### Mean nearest-neighbour distance and minimum direct gap of films with (110) faces that contain antimony

Unnamed-code calculations with LDA provided the mean nearest-neighbour distance and minimum direct gap of the 7 films with (110) faces that contain antimony in the table.

\begin{tabular}{lrrrr}
\hline
crystal & crystal structure & film & mean nearest-neighbour distance (Å) & minimum direct gap (eV) \\
\hline
In3Sb2P(110) & – & 14 Å, P at the surface & 2.67 & 0.277 \\
K3Sb(110) & Fm-3m & 8.7 Å & 3.38 & 0.290 \\
InSb(110) & zinc blende & 18.2 Å & 2.78 & 0.346 \\
In3Sb2As(110) & – & 14 Å, As at the surface & 2.71 & 0.385 \\
Ga2SbP(110) & – & 9 Å, P at the surface & 2.43 & 0.424 \\
GaSb(110) & zinc blende & 17.1 Å & 2.61 & 0.547 \\
Ga2SbAs(110) & – & 9 Å, As at the surface & 2.50 & 0.663 \\
\hline
\end{tabular}

The table shows a tendency for the mean nearest-neighbour distance and the minimum direct gap to vary in opposite directions. Contrary to this tendency, the minimum direct gap of InSb(110) (0.346 eV) is larger than that of In3Sb2P(110) (0.277 eV), even though the mean nearest-neighbour distance of InSb(110) (2.78 Å) is larger than that of In3Sb2P(110) (2.67 Å).

Among the crystals, the 3 that contain gallium average 0.545 eV in minimum direct gap, against 0.325 eV for the remainder. The minimum direct gap ranges from 0.277 eV for In3Sb2P(110) to 0.663 eV for Ga2SbAs(110).